# Maximum zone-centre phonon frequency without LO shift, elastic constant C12 and volume per atom for a set of crystals that contain nitrogen: calculated values

The following table contains 8 crystals that contain nitrogen. For each, the maximum zone-centre phonon frequency without LO shift, elastic constant C12 and volume per atom were computed with PET-OMat-S in UPET.

```
crystal    structure  max. phonon at Γ, no LO shift (cm⁻¹)  C12 (GPa)  volume per atom (Å³)
ZrSi5N8          I-4                                   939     230.90                10.742
V3CdN          Pm-3m                                   631     136.43                12.998
Sc2AlInN4       R-3m                                   652     130.10                11.133
TaNbCr2N2       P4mm                                   561     284.02                11.286
TaCr5N6        P-6m2                                   655     214.31                 8.608
Al2PN          P-3m1                                   451      97.48                11.905
ZnBi3N         Pm-3m                                    71      34.09                24.261
TaFeN2         P-6m2                                   600     178.21                10.257
```

A larger volume per atom mostly goes together with a lower maximum zone-centre phonon frequency without LO shift in this table. One departure from the trend concerns V3CdN and TaNbCr2N2. With a volume per atom of 12.998 Å³, V3CdN lies above TaNbCr2N2 at 11.286 Å³, but its maximum zone-centre phonon frequency without LO shift, 631 cm⁻¹, is higher than that of TaNbCr2N2, 561 cm⁻¹. The 3 crystals that contain tantalum have a mean volume per atom of 10.050 Å³, compared with 14.208 Å³ for the remaining ones. The volume per atom ranges from 8.608 Å³ for TaCr5N6 to 24.261 Å³ for ZnBi3N.